Films that contain nickel: density of states near the Fermi level and work function

9 films that contain nickel are listed below with their density of states near the Fermi level and work function. All values were calculated with LDA in GPAW 26.7.0. Geometries come from an earlier relaxation with r2SCAN.

| crystal | crystal structure | film | DOS within 0.2 eV of the Fermi level (states/eV per atom) | work function (eV) |
|---|---|---|---|---|
| NiIrSiGe(110) | Pmm2 | 9.1 Å | 0.38 | 5.07 |
| NiGe(010) | Pnma | 5.2 Å | 0.51 | 4.77 |
| NiPdSi2(110) | Pmm2 | 9.1 Å | 0.26 | 4.99 |
| YNiC2(010) | Amm2 | 4.5 Å | 0.72 | 4.34 |
| NiAs2(100) | Pnnm | 9.5 Å | 0.34 | 5.00 |
| TiNiSiGe(100) | Pmn2_1 | 7.7 Å | 0.53 | 4.54 |
| HfNiGe2(100) | Pmn2_1 | 5.8 Å | 0.49 | 4.44 |
| NiSi(010) | Pmmn | 16.4 Å | 0.30 | 5.10 |
| GaNiIrBi(100) | Pmn2_1 | 7.8 Å | 0.56 | 4.55 |

In most cases, the work function is smaller where the density of states near the Fermi level is higher. NiIrSiGe(110) has a higher density of states near the Fermi level than NiPdSi2(110) (0.38 states/eV per atom against 0.26 states/eV per atom). Its work function is nevertheless larger: 5.07 eV against 4.99 eV. The same holds for GaNiIrBi(100) against HfNiGe2(100): density of states near the Fermi level 0.56 states/eV per atom against 0.49 states/eV per atom, hence higher for GaNiIrBi(100), while the work function of GaNiIrBi(100) (4.55 eV) is larger than the 4.44 eV of HfNiGe2(100). YNiC2(010) has the highest density of states near the Fermi level in the table (0.72 states/eV per atom), and NiPdSi2(110) has the lowest density of states near the Fermi level (0.26 states/eV per atom). Mean density of states near the Fermi level: 0.37 states/eV per atom for the 4 crystals that contain silicon, 0.52 states/eV per atom for the rest.